**The density, formation energy and volume per atom of crystals of four elements**

Below are calculated values for 16 crystals of four elements. The table gives the density, formation energy and volume per atom, computed with vdW-DF-cx in SIESTA 5.4.2. The mean atomic mass is not a result of the calculations. It follows from the formula.

```
crystal             density (g/cm³)  formation energy (eV/atom)  mean atomic mass (u)  volume per atom (Å³)
ZrHfTi2N2 (Pm)                  7.8                      −1.548                 65.58                  13.9
Be3HgTe2S2 (R3m)                5.3                      −0.423                 68.37                  21.2
Ge2Pb2Se7S (Cm)                 6.5                      −0.244                 95.38                  24.4
Zr2Mo3Sn2C3 (P3m1)              6.9                       0.479                 74.38                  18.0
GaCuIBr3 (Cm)                   5.2                      −0.814                 83.31                  26.8
MgZn2Sn3O6 (P3m1)               5.5                      −1.472                 50.60                  15.3
Ti2VMoSi4 (Pmm2)                5.2                      −0.434                 44.37                  14.3
TaSn2BiO6 (R-3)                 8.2                      −1.973                 72.33                  14.6
K3Cr2AgO8 (P-3m1)               3.4                      −1.984                 32.65                  15.9
Rb4ZnHgCl8 (Pm)                 3.4                      −1.847                 63.67                  31.2
ZrTiSi2O8 (Pmm2)                2.8                      −3.082                 26.94                  15.7
In6Bi2Sb3P (Cm)                 6.0                      −0.009                125.26                  34.9
SrTiNi2Bi2 (R3m)                8.4                      −0.358                111.81                  22.2
TiPt4Te6Se4 (P3m1)              8.9                      −0.364                127.31                  23.6
Ta2CuAgS4 (P3m1)                8.1                      −0.980                 82.69                  16.9
TaW3TeS7 (Cm)                   7.9                      −0.985                 90.37                  19.0
```

Crystals with a higher density mostly have a higher mean atomic mass as well. An exception to the trend: TaSn2BiO6 has a higher density than In6Bi2Sb3P (8.2 g/cm³ against 6.0 g/cm³), but a lower mean atomic mass (72.33 u against 125.26 u). The atoms of In6Bi2Sb3P are heavier than those of TaSn2BiO6. Still, In6Bi2Sb3P has the lower density. The reason is its volume per atom: 34.9 Å³ against 14.6 Å³. ZrHfTi2N2 and GaCuIBr3 also break the trend. ZrHfTi2N2 has the higher density (7.8 g/cm³ against 5.2 g/cm³), but its mean atomic mass is lower (65.58 u against 83.31 u). GaCuIBr3 is less dense than ZrHfTi2N2, although its atoms are heavier. They take up more room. The volume per atom is 26.8 Å³ for GaCuIBr3 and 13.9 Å³ for ZrHfTi2N2. Of all crystals in the table, TiPt4Te6Se4 has the highest density and ZrTiSi2O8 the lowest.